### Lattice parameter a, isotopically pure lattice thermal conductivity at 300 K and density of crystals of space group I-4m2 that contain sulfur

UPET was used with PET-MAD-S 1.6 to calculate lattice parameter a, isotopically pure lattice thermal conductivity at 300 K and density. The calculations cover 11 crystals of space group I-4m2 that contain sulfur. The table below gives the results. The column for mean atomic mass does not come from the calculations. It is derived from the formula of each crystal.

| crystal | a (Å) | mean atomic mass (u) | lattice thermal conductivity at 300 K, single isotopes (W/(m K)) | density (g/cm³) |
|---|---|---|---|---|
| Cd2HgSeS2 | 4.2483 | 95 | 1.21 | 5.9 |
| MgCd2SeS2 | 4.1762 | 65 | 7.49 | 4.3 |
| Cd2HgS3 | 4.1752 | 87 | 1.21 | 5.6 |
| MgHg4S5 | 4.1657 | 99 | 1.15 | 6.4 |
| MgCd2S3 | 4.1052 | 58 | 9.38 | 3.9 |
| ZnCd2SeS2 | 4.0774 | 72 | 5.96 | 4.9 |
| Zn3Cd2SeS4 | 3.9564 | 63 | 4.73 | 4.7 |
| MgZn2SeS2 | 3.9371 | 50 | 15.46 | 3.8 |
| Mg2Zn3SeS4 | 3.9173 | 45 | 15.32 | 3.5 |
| Zn3SeS2 | 3.8774 | 57 | 19.44 | 4.6 |
| Zn3Be2SeS4 | 3.6925 | 42 | 27.16 | 3.9 |

The isotopically pure lattice thermal conductivity at 300 K ranges from 1.15 W/(m K) for MgHg4S5 to 27.16 W/(m K) for Zn3Be2SeS4. Sorting by isotopically pure lattice thermal conductivity at 300 K gives a rough picture of the mean atomic mass. Crystals with a higher isotopically pure lattice thermal conductivity at 300 K mostly have a lower mean atomic mass. The tendency does not hold for every pair. For Zn3SeS2, the isotopically pure lattice thermal conductivity at 300 K is higher than for Mg2Zn3SeS4 (19.44 W/(m K) and 15.32 W/(m K)), but the mean atomic mass is higher (57 u and 45 u). Of the crystals in the table, 3 contain mercury. Their mean isotopically pure lattice thermal conductivity at 300 K is 1.19 W/(m K). For the rest the mean is 13.12 W/(m K).

These calculations do not show whether all of the crystals can be made. Some of them exist only on paper.